**Table of maximum atomic spin moment and volume per atom for crystals of two elements**

The table lists maximum atomic spin moment and volume per atom for 9 crystals of two elements, calculated with PBE+D2 in Quantum ESPRESSO 7.5.

<table>
<tr><th>crystal</th><th>structure</th><th>max. spin moment of an atom (μB)</th><th>volume per atom (Å³)</th></tr>
<tr><td>Cr2Te3</td><td>R-3</td><td>3.133</td><td>24.8</td></tr>
<tr><td>MnCl2</td><td>CdI2 type</td><td>4.369</td><td>22.7</td></tr>
<tr><td>MnCl2</td><td>fluorite</td><td>4.527</td><td>21.3</td></tr>
<tr><td>FeTe</td><td>NiAs type</td><td>1.987</td><td>18.3</td></tr>
<tr><td>FeSe</td><td>NiAs type</td><td>2.168</td><td>15.3</td></tr>
<tr><td>CoAg</td><td>WC type</td><td>1.823</td><td>14.1</td></tr>
<tr><td>FePd</td><td>WC type</td><td>2.906</td><td>13.4</td></tr>
<tr><td>NiPd</td><td>WC type</td><td>0.814</td><td>12.8</td></tr>
<tr><td>AlFe</td><td>CsCl type</td><td>0.711</td><td>11.5</td></tr>
</table>

No crystal in the table exceeds MnCl2 (fluorite) in maximum atomic spin moment (4.527 μB), and none falls below AlFe (0.711 μB). In this table, a larger volume per atom usually comes with a larger maximum atomic spin moment. Not every pair fits. Although the volume per atom of Cr2Te3 is larger than that of MnCl2 (fluorite) (24.8 Å³, 21.3 Å³), its maximum atomic spin moment, 3.133 μB, is smaller than the 4.527 μB of MnCl2 (fluorite).